Here we give the effective electron mass and band gap of 11 crystals that contain lithium. The values come from LDA calculations in GPAW. Before these calculations, all structures had been relaxed with PBE.

| crystal | electron mass (mₑ) | band gap (eV) |
|---|---|---|
| LiMgAlF6 (P-31c) | 0.560 | 7.260 |
| LiAlO2 (P4_12_12) | 0.475 | 4.507 |
| Li2AlGaO4 (C2/m) | 0.463 | 4.489 |
| Li2NbOF5 (P3_1) | 8.322 | 4.060 |
| RbLi3O2 (P-3m1) | 0.508 | 1.768 |
| NaLi2TiCuSe4 (P-42m) | 1.105 | 1.472 |
| NaLiTiCu2Se4 (P-42m) | 1.243 | 1.159 |
| LiCuO (Cmme) | 0.534 | 1.150 |
| NaLi2Cu3Cl6 (P31m) | 0.305 | 0.786 |
| Li4NbBi2SbO12 (Imm2) | 0.622 | 0.460 |
| LiZrCuS3 (Cmcm) | 0.494 | 0.436 |

No clear pattern connects the effective electron mass with the band gap in this table.